Films with (10-10) faces that contain sulfur, calculated electron affinity, surface energy, band gap and ionisation energy

For 13 films with (10-10) faces that contain sulfur, the electron affinity, surface energy, band gap and ionisation energy given below were calculated with PBEsol, using GPAW.

| crystal | crystal structure | film | electron affinity (eV) | surface energy (J/m²) | band gap (eV) | ionisation energy (eV) |
|---|---|---|---|---|---|---|
| NaS(10-10) | P-62m | 17.5 Å | 3.5 | 0.483 | 0.2 | 3.7 |
| ZnS(10-10) | wurtzite | 6.6 Å | 3.6 | 0.469 | 2.4 | 6.0 |
| MgS(10-10) | P6_3mc | 10.4 Å | 3.7 | 0.703 | 2.4 | 6.1 |
| Al2S3(10-10) | R-3c | 7.0 Å | 4.1 | 0.580 | 2.2 | 6.3 |
| PbSnS2(10-10) | R-3m | 8.3 Å | 4.2 | 0.410 | 0.4 | 4.6 |
| Pb3SeS2(10-10) | P-3m1 | 7.3 Å | 4.2 | 0.415 | 0.9 | 5.1 |
| Pb6SeS5(10-10) | P-3m1 | 7.3 Å | 4.2 | 0.421 | 0.9 | 5.1 |
| Sn2PbSe2S(10-10) | P-3m1 | 14.5 Å | 4.3 | 0.407 | 0.2 | 4.5 |
| CdPbS2(10-10) | R-3m | 6.9 Å | 4.4 | 0.508 | 1.1 | 5.5 |
| HgS(10-10) | P3_221 | 11.9 Å | 4.4 | 0.374 | 1.5 | 5.9 |
| Sn3Te2S(10-10) | P-3m1 | 7.5 Å | 4.5 | 0.365 | 0.5 | 4.9 |
| GaInS3(10-10) | R32 | 7.4 Å | 4.8 | 0.170 | 1.4 | 6.3 |
| LiGaS2(10-10) | P-3m1 | 15.3 Å | 5.0 | 0.527 | 1.3 | 6.3 |

Although their ionisation energy is almost equal, 6.0 eV for ZnS(10-10) and 5.9 eV for HgS(10-10), the two differ clearly in band gap: 2.4 eV against 1.5 eV. In general, the band gap is larger where the ionisation energy is higher. Contrary to this tendency, the band gap of GaInS3(10-10) (1.4 eV) is smaller than that of ZnS(10-10) (2.4 eV), even though the ionisation energy of GaInS3(10-10) (6.3 eV) is higher than that of ZnS(10-10) (6.0 eV). In addition, LiGaS2(10-10) has a higher ionisation energy than MgS(10-10) (6.3 eV and 6.1 eV, respectively) but a smaller band gap (1.3 eV and 2.4 eV, respectively), which constitutes a further exception. Averaged over the 3 crystals that contain tin, the band gap is 0.4 eV. Over the other crystals it is 1.4 eV.